**Crystals of space group P2 that contain oxygen compared by lattice parameter b, shear modulus, lattice parameter c and Poisson's ratio**

None of the values in this table are measured. The lattice parameter b, shear modulus, lattice parameter c and Poisson's ratio of these 15 crystals of space group P2 that contain oxygen come from CHGNet 0.3.0 calculations carried out in the chgnet package.

```
crystal,b (Å),shear modulus (GPa),c (Å),Poisson's ratio
ZnCdW2O8,5.9276,26.0,5.134,0.3906
MgZnW2O8,5.7771,37.6,5.049,0.3481
ZrHfNbMoO8,5.7374,23.4,5.845,0.4176
WSn3O8,5.8365,31.0,5.500,0.1930
MgCdW2O8,5.9032,31.9,5.147,0.3627
GaCuW2O8,5.7271,42.0,5.049,0.3569
Hf2WSiO8,5.5945,59.5,5.147,0.3619
Hf2TiNbO8,5.6048,24.2,5.802,0.4204
MgZnTe2O8,5.7010,46.3,5.119,0.3095
Hf2TiTaO8,5.6313,26.0,5.789,0.4171
Hf2SiPbO8,5.6859,75.9,5.198,0.3344
Hf2TiMoO8,5.5975,32.2,5.819,0.3959
MgZnMo2O8,5.7858,25.2,5.002,0.3914
NbIn2SbO8,5.8623,43.9,5.273,0.3466
NbVIn2O8,5.8004,28.6,5.144,0.3926
```

In most cases, going to a crystal with a higher Poisson's ratio brings a lower shear modulus. The tendency does not hold everywhere. Take Hf2WSiO8 and WSn3O8: Hf2WSiO8 has the higher Poisson's ratio, 0.3619 against 0.1930, but its shear modulus of 59.5 GPa is higher than the 31.0 GPa of WSn3O8. It helps to group the crystals. Those that contain titanium, 3 in all, have a mean Poisson's ratio of 0.4111, while the others come to 0.3504.